# Calculated minimum direct gaps for crystals that contain hafnium

Calculations with G0W0@PBE, run in VASP, gave the minimum direct gaps of 9 crystals that contain hafnium, which are listed in the table. The calculations started from crystal structures that had been relaxed with PBEsol. The mean atomic mass was taken from the chemical formula and was not calculated.

\begin{tabular}{lrr}
\hline
crystal & mean atomic mass (u) & minimum direct gap (eV) \\
\hline
ZrHfS4 (I-4m2) & 66.3 & 1.35 \\
ZrHfSe2O2 (Pmm2) & 76.6 & 1.62 \\
HfCoBi (half-Heusler) & 148.8 & 1.71 \\
MgHfO3 (cubic perovskite) & 50.2 & 2.16 \\
Sr2HfPbO6 (Fm-3m) & 65.7 & 3.73 \\
Ba2ZrHfO6 (Fm-3m) & 64.0 & 4.80 \\
Y2ZrHfO7 (Cm) & 50.9 & 5.95 \\
Zr2HfSiO8 (I-42m) & 43.1 & 6.27 \\
HfSiO4 (F-43m) & 45.1 & 7.08 \\
\hline
\end{tabular}

In this set, the minimum direct gap was largest for HfSiO4, with 7.08 eV, and smallest for ZrHfS4, with 1.35 eV. On the whole, the minimum direct gap was smaller where the mean atomic mass was higher, although the tendency was not strict.

HfCoBi did not follow this tendency. Its mean atomic mass was higher than that of ZrHfS4 (148.8 u against 66.3 u), yet its minimum direct gap was larger, at 1.71 eV against 1.35 eV. For MgHfO3 and Y2ZrHfO7, the mean atomic mass was almost the same (50.2 u and 50.9 u), while the minimum direct gap was clearly different (2.16 eV and 5.95 eV).